Formation energy and longitudinal speed of sound of crystals that contain cadmium

The table lists formation energy and longitudinal speed of sound for 9 crystals that contain cadmium. All values were calculated with LDA in VASP 6.6.1.

```
crystal,formation energy (eV/atom),longitudinal speed of sound (km/s)
Mg4CdO5 (Immm),-2.701,7.967
Be3CdSe3S (R3m),-0.738,5.277
CdZnS2 (P-4m2),-0.769,4.828
BeCdSeS (P3m1),-0.711,4.762
Cd6SeS5 (P3m1),-0.648,4.191
MgCdGe (half-Heusler),-0.126,4.060
ZnCdTe2 (R3m),-0.356,3.545
Ca3Tl2Cd (P-3m1),-0.525,3.329
ZnCd2Hg3Te6 (Cm),-0.244,3.102
```

The highest formation energy belongs to MgCdGe, at −0.126 eV/atom. The lowest belongs to Mg4CdO5, at −2.701 eV/atom. The formation energy and the longitudinal speed of sound tend to move in opposite directions. Crystals with a higher formation energy mostly have a lower longitudinal speed of sound. MgCdGe and Ca3Tl2Cd form an exception. MgCdGe has a higher formation energy (−0.126 eV/atom against −0.525 eV/atom). Its longitudinal speed of sound is higher all the same (4.060 km/s against 3.329 km/s).